Using the unnamed code with r2SCAN+D3(BJ)-ATM, we calculated the mean nearest-neighbour distance, band gap and density of 9 crystals of space group P3m1. Here are the numbers. We list the mean atomic mass for reference. It is taken from the formula rather than computed.

```
crystal    mean nearest-neighbour distance (Å)  band gap (eV)  density (g/cm³)  mean atomic mass (u)
Al3B5N8                                 1.6239           0.00              2.5                 15.44
Al3GaP2N2                               2.0235           0.00              3.3                 30.08
Al2GaP3                                 2.3596           1.86              3.0                 36.10
NbSiC2                                  1.9590           0.00              4.9                 36.25
Al4Se3S                                 2.4108           1.55              3.2                 47.11
ZnCdO2                                  2.0110           0.43              6.3                 52.45
InCuO2                                  2.0585           0.00              6.4                 52.59
HfSeS                                   2.5845           1.05              6.7                 96.51
In3Sb2As                                2.7389           0.00              5.6                110.48
```

Of all the crystals listed, In3Sb2As has the largest mean nearest-neighbour distance at 2.7389 Å, while Al3B5N8 has the smallest at 1.6239 Å. Crystals with a higher mean atomic mass tend to have a larger mean nearest-neighbour distance as well, though not in every case. The trend does not hold for ZnCdO2 and Al2GaP3. The mean atomic mass is 52.45 u for ZnCdO2 and 36.10 u for Al2GaP3, while the mean nearest-neighbour distance is 2.0110 Å for ZnCdO2, which is smaller than the 2.3596 Å of Al2GaP3. Likewise, NbSiC2 has a higher mean atomic mass than Al3GaP2N2 (36.25 u vs. 30.08 u) but a mean nearest-neighbour distance that is smaller (1.9590 Å vs. 2.0235 Å).